Each row gives minimum direct gap, ionisation energy and electron affinity for one of 17 films with (110) faces. The numbers were calculated with PBE, using GPAW 26.7.0. The geometries come from an earlier relaxation with r2SCAN.

```
crystal        crystal structure                   film  minimum direct gap (eV)  ionisation energy (eV)  electron affinity (eV)
Ag4WO4(110)               I4/mmm                  9.9 Å                     0.98                     4.8                   3.795
AlN(110)             zinc blende                  9.3 Å                     2.96                     5.6                   2.920
K2SiF6(110)                Fm-3m                  8.6 Å                     6.75                     8.2                   1.475
GaP(110)             zinc blende                  9.7 Å                     1.68                     5.3                   4.232
InAs(110)            zinc blende                 12.9 Å                     0.63                     4.7                   4.117
Cd2Sn3O8(110)               C2/m                 10.9 Å                     1.01                     6.6                   5.626
Si3Sn(110)                  C2/m       11.6 Å, H-capped                     1.87                     4.7                   3.455
AlSb(110)            zinc blende                 10.9 Å                     1.23                     4.7                   4.064
GaN(110)             zinc blende                  8.0 Å                     1.73                     5.7                   4.100
Al2SbP(110)                    –  9 Å, P at the surface                     0.77                     5.1                   4.295
BN(110)              zinc blende                  7.7 Å                     3.04                     6.4                   4.002
PbSe(110)              rock salt                 13.2 Å                     0.92                     4.4                   3.477
CdO(110)             zinc blende                  7.2 Å                     0.63                     5.7                   5.026
SnSeS(110)                  Imma                 10.6 Å                     0.62                     5.8                   5.178
ZnSiP2(110)                I-42d                  9.5 Å                     1.14                     5.6                   4.575
SnPbO3(110)                 Cmcm                 12.4 Å                     1.72                     5.3                   3.584
NaNO2(110)                  Imm2                  6.1 Å                     2.75                     5.7                   2.938
```

The minimum direct gap and the electron affinity tend to move in opposite directions. GaP(110) breaks the pattern when set beside PbSe(110). Its minimum direct gap is larger (1.68 eV against 0.92 eV). Its electron affinity, however, is larger (4.232 eV against 3.477 eV).